Calculated values of electron affinity, ionisation energy and band gap are reported here for 8 sheets that contain arsenic. All calculations used HSE06@PBE as implemented in GPAW 26.7.0. The crystal structures were relaxed with PBEsol beforehand.

| crystal | electron affinity (eV) | ionisation energy (eV) | band gap (eV) |
|---|---|---|---|
| As4Se5S | 4.254 | 5.5 | 1.26 |
| BAs | 3.924 | 5.1 | 1.18 |
| In2SbAsTe3Se3 | 4.775 | 5.6 | 0.87 |
| AlBAs2 | 3.232 | 5.4 | 2.20 |
| BiAsS3 | 4.192 | 6.2 | 1.98 |
| As4SeS5 | 3.433 | 6.1 | 2.66 |
| As2O3 | 1.461 | 6.9 | 5.46 |
| As2Se2S | 3.452 | 5.7 | 2.26 |

- Crystals with a larger electron affinity tend to have a smaller band gap.
- As4Se5S and BAs do not follow this tendency. As4Se5S has the larger electron affinity (4.254 eV against 3.924 eV), but its band gap is larger (1.26 eV against 1.18 eV).
- The band gap ranges from 0.87 eV for In2SbAsTe3Se3 to 5.46 eV for As2O3.